We calculated the maximum atomic spin moment and maximum gap near the Fermi level of 13 point defects in crystals that contain oxygen. The method was r2SCAN, and the program was GPAW. The atomic positions and cell shapes were taken from a prior PBE relaxation.

| crystal | crystal structure | defect | max. spin moment of an atom (μB) | max. gap near the Fermi level (eV) |
|---|---|---|---|---|
| CaMnO3 | Pnma | 8.33% N | 2.8 | 0.422 |
| V2O5 | Pnma | V vacancy (5-fold site), cell of 27 atoms | 0.8 | 0.890 |
| ScAlGa2O6 | Cm | Ga vacancy (site 2 of 2), cell of 29 atoms | 0.4 | 2.573 |
| La2HfWO8 | Pc | La vacancy (site 2 of 2), cell of 23 atoms | 0.4 | 2.576 |
| AlIn3O6 | R3 | In vacancy (site 3 of 3), cell of 39 atoms | 0.3 | 1.926 |
| Li16Nb2N8O | R-3 | N vacancy (site 1 of 2), cell of 26 atoms | 0.3 | 1.466 |
| CeO2 | fluorite | 25% N | 0.3 | 0.830 |
| Al3GaO6 | R3 | Ge-doped, cell of 40 atoms | 0.3 | 3.416 |
| Al2O3 | R3m | 8.33% N, −2% biaxial strain in the (0001) plane | 0.3 | 3.022 |
| Y2O3 | R-3c | H interstitial, cell of 31 atoms | 0.2 | 2.202 |
| Li3PO4 | Pmn2_1 | Li vacancy (site 1 of 2), cell of 31 atoms | 0.1 | 6.490 |
| KBe2BO3F2 | R32 | K vacancy, cell of 35 atoms | 0.1 | 6.998 |
| LaYO3 | Cm | H interstitial, cell of 31 atoms | 0.0 | 3.228 |

- Of all crystals listed, the K vacancy in KBe2BO3F2 has the largest maximum gap near the Fermi level (6.998 eV). CaMnO3 with 8.33% N has the smallest maximum gap near the Fermi level (0.422 eV).
- In this table, the maximum atomic spin moment mostly falls as the maximum gap near the Fermi level rises. A few crystals may depart from this.
- The Ga vacancy in ScAlGa2O6 and CeO2 with 25% N run against this trend. The Ga vacancy in ScAlGa2O6 has the larger maximum gap near the Fermi level (2.573 eV against 0.830 eV). Yet its maximum atomic spin moment is larger, at 0.4 μB against 0.3 μB.
- Another exception is found for the La vacancy in La2HfWO8 and the N vacancy in Li16Nb2N8O. The maximum gap near the Fermi level of the La vacancy in La2HfWO8 is larger, at 2.576 eV compared with 1.466 eV for the N vacancy in Li16Nb2N8O. Yet the maximum atomic spin moment of the La vacancy in La2HfWO8 is larger, at 0.4 μB compared with 0.3 μB.